Each of the 12 films that contain silicon in the table was calculated with HSE06@PBE in GPAW, and the rows give the resulting band gap, ionisation energy and electron affinity. The geometries come from a prior relaxation with PBEsol, a method other than the one used for the properties.

<table>
<tr><th>crystal</th><th>crystal structure</th><th>film</th><th>band gap (eV)</th><th>ionisation energy (eV)</th><th>electron affinity (eV)</th></tr>
<tr><td>Si3Ge2C3(110)</td><td>Fmm2</td><td>9.5 Å</td><td>0.42</td><td>4.987</td><td>4.562</td></tr>
<tr><td>Sr2Ca2SiGe(100)</td><td>Pmn2_1</td><td>9.8 Å</td><td>0.59</td><td>3.058</td><td>2.472</td></tr>
<tr><td>BeSiP2(11-20)</td><td>R3m</td><td>10.8 Å</td><td>0.83</td><td>5.685</td><td>4.854</td></tr>
<tr><td>Si2Sn(010)</td><td>Imm2</td><td>12.3 Å, H-capped</td><td>1.16</td><td>4.742</td><td>3.585</td></tr>
<tr><td>SiC3(11-20)</td><td>R3m</td><td>5.6 Å</td><td>1.20</td><td>5.557</td><td>4.361</td></tr>
<tr><td>HfSiC2(11-20)</td><td>P6_3mc</td><td>8.4 Å</td><td>1.26</td><td>4.016</td><td>2.760</td></tr>
<tr><td>Si5Ge(11-20)</td><td>P3m1</td><td>7.7 Å, H-capped</td><td>1.85</td><td>5.082</td><td>3.237</td></tr>
<tr><td>SiGe(100)</td><td>Imm2</td><td>5.9 Å, H-capped</td><td>2.19</td><td>5.108</td><td>2.918</td></tr>
<tr><td>ZnSiN2(010)</td><td>Pna2_1</td><td>9.4 Å</td><td>3.96</td><td>7.114</td><td>3.149</td></tr>
<tr><td>LiSiNO(100)</td><td>Pca2_1</td><td>7.8 Å</td><td>5.01</td><td>7.007</td><td>1.995</td></tr>
<tr><td>Si2CN4(100)</td><td>Aea2</td><td>11.0 Å</td><td>5.14</td><td>7.455</td><td>2.314</td></tr>
<tr><td>SiO2(101)</td><td>rutile</td><td>4.5 Å</td><td>7.15</td><td>8.911</td><td>1.760</td></tr>
</table>

In the band gap column, the top value is found for SiO2(101) and the bottom value for Si3Ge2C3(110), 7.15 eV and 0.42 eV respectively. The band gap and the ionisation energy move mostly in the same direction: a larger band gap usually goes with a higher ionisation energy. HfSiC2(11-20) and BeSiP2(11-20) go against this tendency: HfSiC2(11-20) has the larger band gap (1.26 eV against 0.83 eV), yet its ionisation energy is lower, 4.016 eV against 5.685 eV. If only the 3 crystals that contain nitrogen are taken, the mean band gap is 4.70 eV. For the crystals that remain it is 1.85 eV.